# Elastic constant C11, elastic constant C13 and longitudinal speed of sound across crystals that contain tellurium

For 8 crystals that contain tellurium we now have elastic constant C11, elastic constant C13 and longitudinal speed of sound, calculated at the PET-OMat-S level in UPET. They are all in the table.

| crystal | C11 (GPa) | C13 (GPa) | longitudinal speed of sound (km/s) |
|---|---|---|---|
| Li2FeP2Te6 (P312) | 66 | 6.7 | 2.807 |
| CdHgTeS (P3m1) | 53 | 27.3 | 2.867 |
| Cd2TeSe (R3m) | 62 | 26.0 | 3.268 |
| Al2TeSe4 (I4/m) | 41 | 11.8 | 3.270 |
| Zn3PtTeSe3 (P4/mmm) | 133 | 40.6 | 3.884 |
| Fe2Te3 (P-31c) | 141 | 46.7 | 3.962 |
| NiTe (NiAs type) | 145 | 64.7 | 4.047 |
| Sc4Te (P-42_1c) | 99 | 32.4 | 4.889 |

There is a general tendency for a higher longitudinal speed of sound to come with a higher elastic constant C13. Compare Al2TeSe4 with CdHgTeS: longitudinal speed of sound is 3.270 km/s and 2.867 km/s, elastic constant C13 is 11.8 GPa and 27.3 GPa. So Al2TeSe4 has the higher longitudinal speed of sound but the lower elastic constant C13.